### Calculated minimum direct gaps of crystals that contain hafnium

12 crystals that contain hafnium listed. Their minimum direct gaps were calculated with revTPSS, run in VASP 6.6.1. Crystal structures: relaxed with r2SCAN first. The values here were calculated on those. Mean atomic mass was taken from the chemical formula. No calculation involved. The calculations say nothing about whether each crystal can be made. Some of them exist only on paper.

| crystal | structure | mean atomic mass (u) | minimum direct gap (eV) |
|---|---|---|---|
| Zr3Hf2O10 | C2/m | 53 | 3.65 |
| ZrHf2GeO8 | P2 | 54 | 4.03 |
| Hf2GeSnO8 | P2 | 56 | 3.44 |
| ZrHfO4 | P2_1/c | 56 | 3.82 |
| HfGeO4 | P-4m2 | 53 | 1.38 |
| ZrHfO4 | P-4m2 | 56 | 4.50 |
| HfSiC2 | P3m1 | 58 | 0.85 |
| HfMoO5 | I4mm | 51 | 1.05 |
| HfWO5 | Pmn2_1 | 63 | 1.02 |
| Sr2ZrHfO6 | Fm-3m | 54 | 3.60 |
| BaSc2HfO6 | P4/mmm | 50 | 1.61 |
| HfTi3O8 | C2/m | 38 | 2.05 |

ZrHfO4 (P-4m2) has the largest minimum direct gap in the table, 4.50 eV. HfSiC2 has the smallest, 0.85 eV. Checked minimum direct gap against mean atomic mass. No clear relation in this set. The 5 crystals that contain zirconium average 3.92 eV in minimum direct gap. The others average 1.63 eV.